The following table summarises band gaps for 11 crystals that contain indium. The values were computed in GPAW 26.7.0 at the HSE06@PBE level. All calculations were performed on structures relaxed with PBE. The column of mean atomic mass is derived from the chemical formula alone.

| crystal | structure | band gap (eV) | mean atomic mass (u) |
|---|---|---|---|
| AlInO3 | P6_3/mmc | 3.7 | 38 |
| InHF2 | P4/mmm | 2.3 | 38 |
| In2SiGeO7 | Cm | 4.0 | 40 |
| AlIn2BN4 | Cm | 1.8 | 40 |
| YGa2InO6 | Cm | 3.5 | 44 |
| Ga3InP4 | Cm | 1.7 | 56 |
| InBSbP | R3m | 1.0 | 70 |
| InCdS2Br | C2/m | 2.2 | 74 |
| In6AsP5 | P3m1 | 0.8 | 77 |
| In2BrCl | P4/mmm | 1.7 | 86 |
| Cs9K3In2As6 | Pm | 1.0 | 100 |

On the whole, the band gap is smaller where the mean atomic mass is higher, although the tendency is not strict. An exception is seen for In2SiGeO7 and InHF2: In2SiGeO7 has the higher mean atomic mass of the two (40 u against 38 u), yet its band gap is larger (4.0 eV against 2.3 eV).

A further exception is found for InCdS2Br and Ga3InP4: InCdS2Br has the higher mean atomic mass (74 u against 56 u), yet its band gap is larger (2.2 eV against 1.7 eV). The largest band gap in the table is found for In2SiGeO7 (4.0 eV), the smallest for In6AsP5 (0.8 eV).